The table lists the band gaps of 9 crystals of two elements, calculated with HSE06@PBE in GPAW 26.7.0. Before these calculations, the structures were relaxed with PBE. The mean atomic mass comes from the formula, not from the calculations.

| crystal | structure | mean atomic mass (u) | band gap (eV) |
|---|---|---|---|
| ZrO2 | Pnma | 41 | 4.8 |
| Si7Ge3 | Cm | 41 | 1.0 |
| CO2 | Pna2_1 | 15 | 9.8 |
| GeC7 | P-43m | 20 | 3.5 |
| BeF2 | rutile | 16 | 11.1 |
| K2Te | antifluorite | 69 | 2.8 |
| ZnAs | Pbca | 70 | 0.9 |
| ZnSe | P6_422 | 72 | 1.4 |
| SrCl2 | rutile | 53 | 6.6 |

The mean atomic mass and the band gap tend to move in opposite directions across the table. The tendency does not hold for K2Te and Si7Ge3: the mean atomic mass of K2Te is higher (69 u against 41 u), but its band gap, 2.8 eV, is larger than that of Si7Ge3, 1.0 eV.